The table below lists the formation energy and volume per atom of 15 crystals that contain copper, as calculated with SevenNet-l3i5 in SevenNet 0.13.0.

```
crystal    structure  formation energy (eV/atom)  volume per atom (Å³)
In2CuSn2        C2/c                       0.004                 24.32
Cu2SnS3           Cc                      −0.341                 20.46
Mg2Cu         P6_222                      −0.112                 18.10
Sc2V2CuIr     P4/mmm                      −0.169                 16.36
Na2CuO2       I4/mmm                      −1.061                 14.46
LaGdCuO4        Cmmm                      −2.636                 13.82
AlCu7          P-6m2                      −0.095                 12.14
AlCu7         I4/mmm                      −0.093                 12.14
VCu2BrN2       P-6m2                       0.017                 12.13
HfCu4SnO8       P2/m                      −1.265                 11.87
NiCu5           C2/m                       0.011                 11.61
CoCu3           Pmmm                       0.092                 11.60
CoCu       NiAs type                       0.129                 11.45
NiCu          P4/mmm                       0.030                 11.23
Cu4HN          P-43m                       0.415                 10.83
```

Within this set, the highest formation energy belongs to Cu4HN (0.415 eV/atom), while the lowest formation energy is found for LaGdCuO4 (−2.636 eV/atom). Crystals with a higher formation energy tend, on the whole, to have a smaller volume per atom. One departure concerns In2CuSn2 and HfCu4SnO8. With a formation energy of 0.004 eV/atom, In2CuSn2 exceeds HfCu4SnO8 (−1.265 eV/atom), while its volume per atom, at 24.32 Å³, is larger than that of HfCu4SnO8, at 11.87 Å³.